**Work function, band gap, mean nearest-neighbour distance and density of states near the Fermi level across a set of sheets that contain sulfur**

Calculated values of work function, band gap, mean nearest-neighbour distance and density of states near the Fermi level for 8 sheets that contain sulfur are collected in the table. The calculations used PBE+D3(BJ) in GPAW 26.7.0.

```json
[
  {"crystal": "FeS", "form": "single layer", "work function (eV)": 4.79, "band gap (eV)": 0.0, "mean nearest-neighbour distance (Å)": 2.1733, "DOS within 0.2 eV of the Fermi level (states/eV per atom)": 0.5},
  {"crystal": "VS2", "form": "turned 180°, S over a hollow", "work function (eV)": 5.99, "band gap (eV)": 0.0, "mean nearest-neighbour distance (Å)": 2.3471, "DOS within 0.2 eV of the Fermi level (states/eV per atom)": 0.4},
  {"crystal": "PtSeS", "form": "4 layers", "work function (eV)": 4.51, "band gap (eV)": 0.0, "mean nearest-neighbour distance (Å)": 2.4501, "DOS within 0.2 eV of the Fermi level (states/eV per atom)": 0.1},
  {"crystal": "TiSeS", "form": "4 layers", "work function (eV)": 5.90, "band gap (eV)": 0.0, "mean nearest-neighbour distance (Å)": 2.4523, "DOS within 0.2 eV of the Fermi level (states/eV per atom)": 0.2},
  {"crystal": "Ti2Se3S", "form": "single layer", "work function (eV)": 5.41, "band gap (eV)": 0.0, "mean nearest-neighbour distance (Å)": 2.4747, "DOS within 0.2 eV of the Fermi level (states/eV per atom)": 0.2},
  {"crystal": "TaSnS4", "form": "single layer", "work function (eV)": 5.53, "band gap (eV)": 0.0, "mean nearest-neighbour distance (Å)": 2.4935, "DOS within 0.2 eV of the Fermi level (states/eV per atom)": 0.4},
  {"crystal": "HfTaSe2S2", "form": "single layer", "work function (eV)": 4.94, "band gap (eV)": 0.0, "mean nearest-neighbour distance (Å)": 2.5317, "DOS within 0.2 eV of the Fermi level (states/eV per atom)": 0.4},
  {"crystal": "VSn2Se4S2", "form": "single layer", "work function (eV)": 5.70, "band gap (eV)": 0.0, "mean nearest-neighbour distance (Å)": 2.5413, "DOS within 0.2 eV of the Fermi level (states/eV per atom)": 0.5}
]
```

The mean nearest-neighbour distance is largest for VSn2Se4S2 (2.5413 Å) and smallest for FeS (2.1733 Å). The mean nearest-neighbour distance does not follow the density of states near the Fermi level in any clear way across these crystals.